The maximum zone-centre phonon frequency without LO shift and formation energy below are computed values. We got them with optB88-vdW in CP2K 2026.2, for 6 crystals of space group P4/mmm. The mean atomic mass is just the formula, worked out. No calculation needed.

| crystal | max. phonon at Γ, no LO shift (cm⁻¹) | mean atomic mass (u) | formation energy (eV/atom) |
|---|---|---|---|
| CdSnS2 | 172.4 | 73.8 | −0.6140 |
| SnPbTeS | 91.7 | 121.4 | −0.4196 |
| LiCuH2 | 942.5 | 18.1 | −0.1173 |
| HfWCN | 582.1 | 97.1 | −0.7762 |
| CdPbS2 | 169.0 | 95.9 | −0.6574 |
| LiCuCl2 | 222.3 | 35.3 | −1.2674 |

Which crystal has the highest maximum zone-centre phonon frequency without LO shift? That's LiCuH2, at 942.5 cm⁻¹. The lowest belongs to SnPbTeS, at 91.7 cm⁻¹. Put the mean atomic mass next to the maximum zone-centre phonon frequency without LO shift. Mostly, when one goes up, the other goes down. Here's an exception. The mean atomic mass of HfWCN, 97.1 u, is higher than the 73.8 u of CdSnS2. Even so, the maximum zone-centre phonon frequency without LO shift of HfWCN is higher: 582.1 cm⁻¹, where CdSnS2 has 172.4 cm⁻¹. The mean atomic mass of HfWCN is 97.1 u. For CdPbS2 it's 95.9 u. Almost the same. But the maximum zone-centre phonon frequency without LO shift is 582.1 cm⁻¹ for one and 169.0 cm⁻¹ for the other. Average the maximum zone-centre phonon frequency without LO shift over the 3 crystals that contain sulfur. You get 144.4 cm⁻¹. Over the rest, 582.3 cm⁻¹.